**Crystals of space group Ima2 that contain oxygen: mean nearest-neighbour distance and minimum direct gap**

Below are r2SCAN results for 8 crystals of space group Ima2 that contain oxygen. The calculations were run in VASP 6.6.1 and give the mean nearest-neighbour distance and minimum direct gap of each crystal.

| crystal | mean nearest-neighbour distance (Å) | minimum direct gap (eV) |
|---|---|---|
| In2TeO | 2.3941 | 1.133 |
| Ba2In2O5 | 2.2179 | 1.394 |
| In2Pb2O5 | 2.1695 | 1.670 |
| Sr2In2O5 | 2.1687 | 1.450 |
| TeSeO4 | 1.7756 | 3.467 |
| HfSiO4 | 1.7153 | 5.103 |
| SnSiO4 | 1.7150 | 3.178 |
| SiGeO4 | 1.6451 | 4.905 |

The mean nearest-neighbour distance generally decreases with increasing minimum direct gap. This holds for most, though not necessarily all, of the crystals. An example against the trend is In2Pb2O5. Its minimum direct gap of 1.670 eV exceeds the 1.450 eV of Sr2In2O5. Its mean nearest-neighbour distance of 2.1695 Å is nonetheless larger than that of Sr2In2O5, which is 2.1687 Å. Of all crystals listed, In2TeO has the largest mean nearest-neighbour distance (2.3941 Å). SiGeO4 has the smallest mean nearest-neighbour distance (1.6451 Å).